This entry collects the Poisson's ratio, minimum optical phonon frequency, bulk modulus and Debye temperature of 9 crystals of space group Cmmm. All values come from PBE calculations run in CP2K 2026.2.

| crystal | Poisson's ratio | min. optical phonon at Γ (cm⁻¹) | bulk modulus (GPa) | elastic Debye temperature (K) |
|---|---|---|---|---|
| BaCa2Ti3O9 | 0.2938 | -178.03 | 169.2 | 606.79 |
| WMo | 0.2955 | 139.34 | 283.1 | 400.75 |
| HfSnO4 | 0.2837 | 113.50 | 179.4 | 483.50 |
| Ti2AlGa | 0.2543 | -83.93 | 114.7 | 482.15 |
| TiMo | 0.3892 | 169.26 | 177.3 | 318.42 |
| HfNbO4 | 0.3162 | 107.61 | 221.8 | 506.57 |
| W2MoO9 | 0.2343 | -386.00 | 171.3 | 595.40 |
| YTaO4 | 0.3240 | -136.68 | 176.0 | 447.95 |
| HfTiCo4Ge4 | 0.3182 | 54.35 | 157.8 | 375.73 |

- At 606.79 K, the Debye temperature of BaCa2Ti3O9 is the highest listed, whereas that of TiMo, at 318.42 K, is the lowest.
- There is a broad tendency for the Debye temperature to move opposite to the Poisson's ratio, so that a higher Poisson's ratio mostly comes with a lower Debye temperature.
- Among the crystals that break the pattern are BaCa2Ti3O9 and Ti2AlGa, where a higher Poisson's ratio for BaCa2Ti3O9 (0.2938 against 0.2543) goes with a higher Debye temperature (606.79 K against 482.15 K).
- Taking only the 5 crystals that contain oxygen, the Debye temperature averages 528.04 K, whereas the others average 394.26 K.

Imaginary phonon frequencies are written as negative numbers in this table, and any such entry means that the structure is not stable in this form.